**Calculated minimum direct gaps of crystals that contain oxygen**

For 15 crystals that contain oxygen, we collect here the minimum direct gaps as calculated with AM05 using Quantum ESPRESSO. Before these calculations, all structures were relaxed with r2SCAN. The mean atomic mass is included for reference. It follows from the formula and is not an outcome of the calculations.

```
crystal           structure  minimum direct gap (eV)  mean atomic mass (u)
CaAlBiO              P6_3mc                    0.769                 73.01
LaHfNO2                Pmma                    1.277                 72.68
Hf3SnO8                C222                    4.199                 65.18
PbSO3                P2_1/m                    3.232                 57.45
LaSc2BiO6            P4/mmm                    1.918                 53.38
BaTiO3     cubic perovskite                    1.890                 46.64
LaTiNO2                Pmma                    0.756                 46.56
InGaZnO4                R3m                    1.235                 44.85
La2ScAlO6            P4/mmm                    2.846                 44.58
HfTiGe2O8              C2/m                    1.436                 41.63
MgZn2CdO4                Pm                    0.724                 41.43
LaYSc2O6             P4/mmm                    2.533                 41.37
Ca4PdO6                R-3c                    1.820                 32.98
Sc2Ge2O7               C2/m                    4.511                 31.56
SiGeO4               I4_1md                    3.083                 27.45
```

Among these crystals, Sc2Ge2O7 has the largest minimum direct gap at 4.511 eV, while MgZn2CdO4 has the smallest at 0.724 eV. For these crystals, the minimum direct gap and the mean atomic mass appear to vary independently of each other. The 4 crystals that contain scandium have a mean minimum direct gap of 2.952 eV, compared with 1.856 eV for the rest.